# Table of Debye temperature and mean nearest-neighbour distance for crystals with the rock-salt structure

Listed below are 15 crystals with the rock-salt structure with their Debye temperature and mean nearest-neighbour distance. All values were computed with PET-OMAD-S using UPET.

| crystal | elastic Debye temperature (K) | mean nearest-neighbour distance (Å) |
|---|---|---|
| CsBr | 111 | 3.59 |
| CsH | 142 | 3.13 |
| CdTe | 186 | 3.00 |
| LiI | 208 | 2.95 |
| SnSb | 214 | 3.04 |
| KCl | 233 | 3.12 |
| CuSe | 238 | 2.52 |
| SnAs | 241 | 2.86 |
| GeTe | 247 | 2.95 |
| SnS | 253 | 2.87 |
| SiSn | 270 | 2.79 |
| NiSe | 292 | 2.45 |
| SnP | 325 | 2.76 |
| ZnS | 408 | 2.51 |
| ScP | 523 | 2.62 |

The table shows a broad inverse relation between Debye temperature and mean nearest-neighbour distance: a higher Debye temperature usually accompanies a smaller mean nearest-neighbour distance. Counter to this, SnS combines a higher Debye temperature than CuSe (253 K against 238 K) with a larger mean nearest-neighbour distance (2.87 Å against 2.52 Å). Replacing one element by the next heavier member of its group lowers the Debye temperature each time (SnP 325 K, SnAs 241 K, SnSb 214 K). Of the crystals listed, ScP has the highest Debye temperature (523 K) and CsBr the lowest (111 K).